## On the formation energy, density and volume per atom of crystals that contain indium

In the table that follows, 8 crystals that contain indium are listed together with their formation energy, density and volume per atom, as calculated with PBE in VASP 6.6.1. Unlike the other quantities, the mean atomic mass follows from the formula and is not a calculated result.

```json
[
  {"crystal": "In2Au3Sb", "structure": "C2/m", "formation energy (eV/atom)": -0.0509, "mean atomic mass (u)": 157.05, "density (g/cm³)": 11.509, "volume per atom (Å³)": 22.659},
  {"crystal": "In3Ag2", "structure": "P-3m1", "formation energy (eV/atom)": 0.0124, "mean atomic mass (u)": 112.04, "density (g/cm³)": 7.756, "volume per atom (Å³)": 23.987},
  {"crystal": "AlInNiCu", "structure": "I4/mmm", "formation energy (eV/atom)": -0.1438, "mean atomic mass (u)": 66.01, "density (g/cm³)": 7.492, "volume per atom (Å³)": 14.631},
  {"crystal": "GaIn4Bi5", "structure": "R3m", "formation energy (eV/atom)": 0.0168, "mean atomic mass (u)": 157.39, "density (g/cm³)": 6.717, "volume per atom (Å³)": 38.908},
  {"crystal": "InTlAsI", "structure": "Fmmm", "formation energy (eV/atom)": -0.1963, "mean atomic mass (u)": 130.26, "density (g/cm³)": 6.429, "volume per atom (Å³)": 33.643},
  {"crystal": "Sc2GaInN4", "structure": "C2", "formation energy (eV/atom)": -0.8115, "mean atomic mass (u)": 41.31, "density (g/cm³)": 5.947, "volume per atom (Å³)": 11.535},
  {"crystal": "In4As2PN", "structure": "Cm", "formation energy (eV/atom)": -0.0348, "mean atomic mass (u)": 81.76, "density (g/cm³)": 5.447, "volume per atom (Å³)": 24.926},
  {"crystal": "CrInH2O4", "structure": "Pm", "formation energy (eV/atom)": -1.4804, "mean atomic mass (u)": 29.10, "density (g/cm³)": 5.274, "volume per atom (Å³)": 9.163}
]
```

A tendency is seen for the mean atomic mass to increase with the volume per atom: crystals with a larger volume per atom mostly show a higher mean atomic mass. Comparison of In4As2PN with In2Au3Sb shows a departure from this pattern. The volume per atom of In4As2PN is larger (24.926 Å³ compared with 22.659 Å³), whereas its mean atomic mass is lower (81.76 u compared with 157.05 u). The volume per atom ranges from 9.163 Å³ for CrInH2O4 to 38.908 Å³ for GaIn4Bi5. Compared with measurement, PBE usually yields slightly larger volumes and therefore slightly lower densities.